The density and volume per atom of crystals that contain selenium

For 14 crystals that contain selenium, the density and volume per atom given below were calculated with CHGNet 0.3.0+D3(BJ) using the chgnet package.

<table>
<tr><th>crystal</th><th>structure</th><th>density (g/cm³)</th><th>volume per atom (Å³)</th></tr>
<tr><td>SiSeS</td><td>P3m1</td><td>4.003</td><td>19.23</td></tr>
<tr><td>Ga4Se3S</td><td>P3m1</td><td>4.943</td><td>23.00</td></tr>
<tr><td>GeSeS</td><td>P3m1</td><td>4.962</td><td>20.49</td></tr>
<tr><td>Ga2Se3</td><td>P6_122</td><td>5.187</td><td>24.10</td></tr>
<tr><td>Ga2In6Se5S3</td><td>P3m1</td><td>5.198</td><td>26.34</td></tr>
<tr><td>Zn8Te3Se3S2</td><td>Pm</td><td>5.276</td><td>23.74</td></tr>
<tr><td>SnSeS</td><td>P3m1</td><td>5.432</td><td>23.41</td></tr>
<tr><td>Ga2TeSe</td><td>R3m</td><td>5.447</td><td>26.37</td></tr>
<tr><td>GaInSe2</td><td>Pm</td><td>5.474</td><td>25.97</td></tr>
<tr><td>InSe</td><td>R3m</td><td>5.528</td><td>29.11</td></tr>
<tr><td>MoSeS</td><td>P6_3mc</td><td>6.228</td><td>18.40</td></tr>
<tr><td>MoSe2</td><td>R3m</td><td>7.095</td><td>19.81</td></tr>
<tr><td>HfSiSe</td><td>P4/nmm</td><td>8.319</td><td>19.00</td></tr>
<tr><td>WTeSe</td><td>P6_3mc</td><td>9.721</td><td>22.23</td></tr>
</table>

InSe shows the largest volume per atom in the table (29.11 Å³), while MoSeS shows the smallest volume per atom (18.40 Å³). No consistent trend connects the density with the volume per atom in this table. Density is obtained by dividing the mean atomic mass by the volume per atom. When the mass is given in u and the volume in Å³, the factor 1.6605 converts the result to g/cm³. Along the series SiSeS 19.23 Å³, GeSeS 20.49 Å³, SnSeS 23.41 Å³, in which a single element descends one group, each step gives a higher value of the volume per atom.